Density of states near the Fermi level, mean nearest-neighbour distance and surface energy computed for films with (010) faces

For 14 films with (010) faces, the table gives the density of states near the Fermi level, mean nearest-neighbour distance and surface energy as calculated in VASP 6.6.1 at the r2SCAN level.

| crystal | crystal structure | film | DOS within 0.2 eV of the Fermi level (states/eV per atom) | mean nearest-neighbour distance (Å) | surface energy (J/m²) |
|---|---|---|---|---|---|
| TiMo2S4(010) | C2/m | 4.7 Å | 0.335 | 2.3395 | 0.96 |
| Ag2Pd3Sn(010) | C2/m | 6.2 Å | 0.438 | 2.7354 | 1.19 |
| AlCuAg2(010) | Cm | 5.9 Å | 0.254 | 2.5231 | 1.24 |
| TiGe2(010) | Fddd | 10.7 Å | 0.470 | 2.6063 | 1.33 |
| TiCoSi4(010) | Amm2 | 3.5 Å | 0.614 | 2.3354 | 1.43 |
| ZrTiSi4(010) | P-1 | 5.0 Å | 0.404 | 2.4683 | 1.57 |
| TiSiGe(010) | Fdd2 | 10.8 Å | 0.632 | 2.5753 | 1.84 |
| ZrMo2N3(010) | Cmc2_1 | 22.5 Å | 0.350 | 2.1611 | 1.88 |
| CoNiGe2(010) | Pmc2_1 | 5.9 Å | 0.387 | 2.2808 | 2.04 |
| TiNbAl6(010) | C2/m | 5.7 Å | 0.690 | 2.6836 | 2.08 |
| HfCoNiSi2(010) | C2/m | 3.7 Å | 0.582 | 2.2781 | 2.32 |
| W3MoSi8(010) | Cmmm | 3.9 Å | 0.977 | 2.4935 | 2.55 |
| TaWMo3(010) | Cm | 4.5 Å | 1.118 | 2.5631 | 3.02 |
| NbW3(010) | Cmmm | 9.0 Å | 0.677 | 2.7144 | 3.23 |

Compared pair by pair, the crystal whose density of states near the Fermi level is higher usually has the higher surface energy too. TiGe2(010) and ZrMo2N3(010) run counter to this tendency. The density of states near the Fermi level of TiGe2(010) (0.470 states/eV per atom) exceeds that of ZrMo2N3(010) (0.350 states/eV per atom), whereas the surface energy of TiGe2(010) (1.33 J/m²) is lower than that of ZrMo2N3(010) (1.88 J/m²). The mean density of states near the Fermi level is 0.924 states/eV per atom among the 3 crystals that contain tungsten and 0.469 states/eV per atom among the rest. With a density of states near the Fermi level of 0.690 states/eV per atom for TiNbAl6(010) and 0.677 states/eV per atom for NbW3(010), the two are close, yet their surface energies differ: 2.08 J/m² against 3.23 J/m².